Volume per atom and density of states near the Fermi level across a set of crystals of space group Pmm2

For 12 crystals of space group Pmm2 the table gives volume per atom and density of states near the Fermi level. The numbers were calculated with PBEsol, run in VASP 6.6.1.

| crystal | volume per atom (Å³) | DOS within 0.2 eV of the Fermi level (states/eV per atom) |
|---|---|---|
| TaNbAs2 | 17.104 | 0.17 |
| GaAg6Sb | 17.534 | 0.26 |
| ZnAg7 | 16.319 | 0.26 |
| GaCu6Pb | 13.522 | 0.29 |
| Ag7Pd | 16.356 | 0.29 |
| Cd3Ag3Sn2 | 20.660 | 0.32 |
| NiCu2Ag3Sn2 | 15.826 | 0.34 |
| Cu3SbP | 16.505 | 0.34 |
| Ti2NbAl5 | 15.739 | 0.49 |
| NiCu3 | 11.070 | 0.54 |
| MnCuAs | 13.659 | 0.63 |
| TiTaAl3Co3 | 13.247 | 0.93 |

The largest volume per atom belongs to Cd3Ag3Sn2, at 20.660 Å³, and the smallest volume per atom to NiCu3, at 11.070 Å³. On the whole, the crystals with a larger volume per atom are the ones with a lower density of states near the Fermi level. The trend fails for Cd3Ag3Sn2 and ZnAg7. Cd3Ag3Sn2 leads in volume per atom, 20.660 Å³ to 16.319 Å³, and yet its density of states near the Fermi level of 0.32 states/eV per atom is higher than the 0.26 states/eV per atom of ZnAg7. Same volume per atom roughly, 13.522 Å³ for GaCu6Pb and 13.659 Å³ for MnCuAs, but a clear gap in density of states near the Fermi level, 0.29 states/eV per atom against 0.63 states/eV per atom. The mean volume per atom is 17.339 Å³ for the 5 crystals that contain silver and 14.407 Å³ for all the others.